Sheets that contain tantalum: layer spacing, work function and mean nearest-neighbour distance

For 10 sheets that contain tantalum, I calculated the layer spacing, work function and mean nearest-neighbour distance with rev-vdW-DF2, using VASP. The values are collected below.

```
crystal                  form  layer spacing (Å)  work function (eV)  mean nearest-neighbour distance (Å)
TaWMo2S8             2 layers               6.04                 6.0                               2.4142
TaMoS4               2 layers               6.08                 6.2                               2.4305
TaS2      parallel, S over Ta               6.05                 5.3                               2.4741
Ta2PdSe6             2 layers               6.23                 5.3                               2.5420
TaMoSe4              2 layers               6.37                 5.7                               2.5649
TaSnSe4              2 layers               6.03                 5.6                               2.6096
TaPtTe5              2 layers               6.70                 4.9                               2.7369
TaTe2                2 layers               6.74                 5.0                               2.7492
HfTaTe4              4 layers               6.74                 4.7                               2.8259
Ta2Te                2 layers              10.92                 4.0                               2.8829
```

- The largest work function in the table belongs to TaMoS4 (6.2 eV), and the smallest to Ta2Te (4.0 eV).
- Crystals with a larger work function tend to have a smaller mean nearest-neighbour distance, although the trend is not strict.
- An exception is TaMoSe4: its work function (5.7 eV) is larger than that of TaS2 (5.3 eV), yet its mean nearest-neighbour distance (2.5649 Å) is larger than that of TaS2 (2.4741 Å).